**Computed interlayer binding energy, minimum direct gap and mean nearest-neighbour distance of sheets that contain selenium**

We report the interlayer binding energy, minimum direct gap and mean nearest-neighbour distance of 7 sheets that contain selenium. All values were computed with PBE+D3(BJ) in Quantum ESPRESSO.

| crystal | form | binding energy of the two layers (J/m²) | minimum direct gap (eV) | mean nearest-neighbour distance (Å) |
|---|---|---|---|---|
| InSe | parallel, Se over Se | 0.1883 | 1.270 | 2.6589 |
| GaInSeS | turned 180°, Se over S | 0.1971 | 1.180 | 2.5126 |
| GaInSe2 | turned 180°, Se over Se | 0.1980 | 1.243 | 2.5735 |
| Al2SeS | parallel, Se over Al | 0.2749 | 2.558 | 2.3838 |
| SnSe2 | parallel, Se over Sn | 0.3035 | 0.738 | 2.7285 |
| Bi2TeSe2 | parallel, Se over Bi | 0.3422 | 0.868 | 2.9409 |
| Sb2Te2Se | parallel, Te over Sb | 0.3795 | 0.461 | 2.9491 |

Sb2Te2Se has the highest interlayer binding energy in the table, at 0.3795 J/m². InSe has the lowest, at 0.1883 J/m². A larger minimum direct gap usually goes with a lower interlayer binding energy in this set. Al2SeS and GaInSeS form an exception. Al2SeS leads in minimum direct gap, with 2.558 eV against 1.180 eV. Its interlayer binding energy is higher nonetheless, with 0.2749 J/m² against 0.1971 J/m². The mean interlayer binding energy is 0.1945 J/m² over the 3 crystals that contain indium. It is 0.3250 J/m² over the remaining crystals.